### Computed band gap and mean nearest-neighbour distance for a set of crystals that contain iodine

We calculated the band gap and mean nearest-neighbour distance of 8 crystals that contain iodine with optB88-vdW in SIESTA. The results are collected in the table below.

```
crystal           band gap (eV)  mean nearest-neighbour distance (Å)
YCI (C2/m)                  0.0                                 2.27
BiI (C2/m)                  0.6                                 3.14
Tl2ICl (Amm2)               1.5                                 3.21
PbI2 (R-3m)                 2.3                                 3.28
Bi2Te2ICl (P3m1)            1.0                                 3.10
AuTeI (P2_1/c)              0.5                                 2.76
ScV2IN2 (P-6m2)             0.0                                 2.17
Au2P3TeI2 (Pm)              0.0                                 2.61
```

Crystals with a larger mean nearest-neighbour distance mostly have a larger band gap as well. This is a tendency, not a strict rule. The tendency does not hold for BiI and Bi2Te2ICl. For BiI, the mean nearest-neighbour distance is 3.14 Å and the band gap is 0.6 eV. For Bi2Te2ICl, they are 3.10 Å and 1.0 eV. So BiI has the larger mean nearest-neighbour distance but the smaller band gap.